This table covers 9 crystals of four elements. It shows the effective electron mass and shear modulus of each. The values were computed with PBE+D3(BJ), using GPAW.

```
crystal     structure  electron mass (mₑ)  shear modulus (GPa)
CdHgI2Br2       P-4m2                0.26                  5.0
GaInTeSe         P3m1                0.07                 15.9
Ga3InTeSe3       P3m1                0.08                 17.7
AlGaTeSe         P3m1                0.13                 17.8
In2BrClO2        Pmm2                0.29                 20.6
LiBiSCl2         Cmcm                0.41                 21.4
ZrHf3Se2S6         Pm                0.47                 27.8
Li2Be2SeC        P4mm                0.71                 55.3
Li2Be2CS         P4mm                0.77                 63.5
```

Li2Be2CS has the highest shear modulus in the table, at 63.5 GPa. CdHgI2Br2 has the lowest, at 5.0 GPa. The shear modulus mostly grows with the effective electron mass. A few crystals may break this pattern.

Compare CdHgI2Br2 with Ga3InTeSe3. The effective electron mass is larger for CdHgI2Br2, at 0.26 mₑ against 0.08 mₑ. The shear modulus of CdHgI2Br2, 5.0 GPa, is nevertheless lower than that of Ga3InTeSe3, 17.7 GPa. Split the table by whether the crystals contain lithium. The 3 that do have a mean shear modulus of 46.7 GPa. The rest have 17.5 GPa.